Calculated mean nearest-neighbour distance, density of states near the Fermi level and formation energy for crystals that contain tantalum

The table below lists the mean nearest-neighbour distance, density of states near the Fermi level and formation energy of 15 crystals that contain tantalum, all calculated with r2SCAN in VASP 6.6.1.

| crystal | mean nearest-neighbour distance (Å) | DOS within 0.2 eV of the Fermi level (states/eV per atom) | formation energy (eV/atom) |
|---|---|---|---|
| Ta2NbIr (Heusler) | 2.789 | 0.4 | -0.447 |
| TiTaC (P-3m1) | 2.162 | 0.8 | -0.691 |
| Ta2W2Mo3 (C2/m) | 2.747 | 0.4 | -0.099 |
| TaAl3 (I4/mmm) | 2.711 | 0.1 | -0.373 |
| TaNb4Ru5 (P2/m) | 2.642 | 0.6 | -0.331 |
| TaGe (rock salt) | 2.618 | 0.6 | 0.096 |
| TaNi6W (P-6m2) | 2.505 | 0.6 | -0.155 |
| Ta2CuRu (Cmmm) | 2.750 | 0.6 | -0.100 |
| Ta3NbMo4 (P4/mmm) | 2.787 | 0.7 | -0.178 |
| Ta2CN (I4_1/amd) | 2.168 | 0.4 | -0.885 |
| HfTaGeO6 (Imm2) | 2.097 | 0.1 | -2.638 |
| ZrTaMoSi6 (P2) | 2.561 | 0.3 | -0.439 |
| TaNbS5 (I4mm) | 2.321 | 0.4 | -0.622 |
| TiTaAl6 (C2/m) | 2.698 | 0.3 | -0.412 |
| Ta2Nb3C2N3 (Amm2) | 2.230 | 0.5 | -0.949 |

At the upper end of the range of formation energy lies TaGe with 0.096 eV/atom, and at the lower end HfTaGeO6 with -2.638 eV/atom. There is a general tendency for the mean nearest-neighbour distance to be larger where the formation energy is higher. Compared with Ta2NbIr, TaGe has a higher formation energy (0.096 eV/atom vs. -0.447 eV/atom) and still a smaller mean nearest-neighbour distance (2.618 Å vs. 2.789 Å), contrary to the trend. Another exception concerns TaNi6W and TiTaAl6: TaNi6W has the higher formation energy of the two (-0.155 eV/atom versus -0.412 eV/atom), yet its mean nearest-neighbour distance (2.505 Å) is smaller than that of TiTaAl6 (2.698 Å).